Density of states near the Fermi level, substitution energy and distance to the site's neighbours of lead-doped crystals

Calculated values of the density of states near the Fermi level, substitution energy and distance to the site's neighbours for 10 lead-doped crystals are collected in the table. The calculations used PBEsol in the unnamed code.

\begin{tabular}{lrrrrr}
\hline
crystal & crystal structure & defect & DOS within 0.4 eV of the Fermi level (states/eV per atom) & substitution energy (eV) & mean distance to neighbours (Å) \\
\hline
InRh & CsCl type & Pb-doped, cell of 32 atoms & 0.55 & 1.43 & 2.77 \\
ZrTi4N5 & C2/m & Pb-doped, cell of 30 atoms & 0.39 & 8.54 & 2.35 \\
Rh & fcc & Pb-doped, cell of 27 atoms & 1.43 & 1.05 & 2.74 \\
Mn3Sn & P6\_3/mmc & Pb-doped, cell of 24 atoms & 1.10 & 1.28 & 2.74 \\
InTe & rock salt & Pb-doped, cell of 32 atoms & 0.43 & 0.04 & 3.14 \\
AlRu & CsCl type & Pb-doped, cell of 32 atoms & 0.63 & 2.23 & 2.78 \\
In4Te3 & R-3m & Pb-doped, cell of 28 atoms & 0.41 & -0.12 & 3.18 \\
Ti2AlN & P6\_3/mmc & Pb-doped, cell of 32 atoms & 0.44 & 5.07 & 2.67 \\
Zr5Ga3O & P6\_3/mcm & Pb-doped, cell of 36 atoms & 0.62 & 2.20 & 2.83 \\
Cr2WP3 & P-6m2 & Pb-doped, cell of 24 atoms & 0.61 & 6.38 & 2.59 \\
\hline
\end{tabular}

No clear connection between density of states near the Fermi level and substitution energy appears among the crystals listed. Looking at the density of states near the Fermi level column, the highest value belongs to Pb-doped Rh (1.43 states/eV per atom) and the lowest to Pb-doped ZrTi4N5 (0.39 states/eV per atom). The density of states near the Fermi level of Pb-doped Zr5Ga3O (0.62 states/eV per atom) is close to that of Pb-doped Cr2WP3 (0.61 states/eV per atom). Their substitution energy, however, differs clearly: 2.20 eV for Pb-doped Zr5Ga3O, 6.38 eV for Pb-doped Cr2WP3.

Defect energies in this section assume neutral defects and atoms exchanged with the pure elements.